# Calculated band gaps of crystals of three elements

In this example, 9 crystals of three elements are compared. Their band gaps were calculated with HSEsol, using VASP. For the relaxation of the crystal structures, which was done before these calculations, PBE+D3(BJ) had been used. The mean atomic mass is not calculated in the same way as the other columns. It is obtained from the formula alone.

\begin{tabular}{lrrr}
\hline
crystal & structure & band gap (eV) & mean atomic mass (u) \\
\hline
ZrNCl & R-3m & 2.7 & 46.9 \\
GaCuCl4 & C2/m & 2.3 & 45.8 \\
Sn2SeS3 & Pm & 1.6 & 68.8 \\
TiSiS4 & P-4m2 & 1.5 & 34.0 \\
SnSeS & P2\_1/m & 1.2 & 76.6 \\
MoTeSe & R3m & 1.0 & 100.8 \\
HfTiS4 & P-3m1 & 0.8 & 59.1 \\
W3MoTe8 & Pm & 0.0 & 139.0 \\
ReSeS & P-3m1 & 0.0 & 99.1 \\
\hline
\end{tabular}

When the crystals are compared in pairs, the one with the higher mean atomic mass usually has the smaller band gap. Not all crystals follow the trend, as ZrNCl and TiSiS4 show. The mean atomic mass is higher for ZrNCl (46.9 u versus 34.0 u), but the band gap of ZrNCl, 2.7 eV, is larger than that of TiSiS4, 1.5 eV.